The formation energy, Fermi velocity and mean nearest-neighbour distance given here for 8 crystals of two elements are results of AM05 calculations run in ABINIT. The mean atomic mass is fixed by the formula of each crystal.

```
crystal           formation energy (eV/atom)  mean atomic mass (u)  mean Fermi velocity (×10⁵ m/s)  mean nearest-neighbour distance (Å)
TiAl (CsCl type)                     -0.2788                 37.42                             2.7                                2.736
NbAl (WC type)                       -0.1771                 59.94                             4.9                                2.849
AlW (WC type)                         0.0200                105.41                             6.4                                2.744
TiAl (WC type)                       -0.2563                 37.42                             3.0                                2.830
TiAl (R-3m)                          -0.1895                 37.42                             2.9                                2.845
TiAl (P4/mmm)                        -0.4146                 37.42                             3.7                                2.797
TaAl (WC type)                       -0.1754                103.97                             6.0                                2.843
AgMo (Cmmm)                           0.4907                101.91                             5.6                                2.632
```

Crystals with a higher Fermi velocity tend to have a higher mean atomic mass. AlW has the highest Fermi velocity in the set, 6.4 ×10⁵ m/s, while TiAl (CsCl type) has the lowest Fermi velocity, 2.7 ×10⁵ m/s.